Energy above the bulk, mean nearest-neighbour distance and band gap computed for a set of single layers that contain selenium

What follows are 10 single layers that contain selenium with their energy above the bulk, mean nearest-neighbour distance and band gap. Every value comes from our own r2SCAN+D3(BJ) calculations in VASP.

```
crystal       energy above the bulk (J/m²)  mean nearest-neighbour distance (Å)  band gap (eV)
Ga2SeS                                0.26                                2.393            2.7
Ga2InTeSe2                            0.25                                2.531            1.6
HfSn2SeS5                             0.29                                2.563            1.1
Sb4Te2Se3S                            0.35                                2.839            1.0
ZrSe3                                 0.36                                2.539            0.9
GaSb3Te2SeS3                          0.32                                2.619            0.7
ZrSnSe2S2                             0.30                                2.599            0.2
HfTiTe2Se2                            0.37                                2.656            0.0
ReMo2Se3S3                            0.43                                2.425            0.0
NbBSe                                 0.49                                2.296            0.0
```

The highest energy above the bulk belongs to NbBSe, with 0.49 J/m², and the lowest energy above the bulk to Ga2InTeSe2, with 0.25 J/m². The band gap and the energy above the bulk mostly move in opposite directions here, with a few crystals out of step. An exception to watch for is Sb4Te2Se3S. Its band gap of 1.0 eV is above the 0.2 eV of ZrSnSe2S2, and still its energy above the bulk (0.35 J/m²) is higher than that of ZrSnSe2S2 (0.30 J/m²).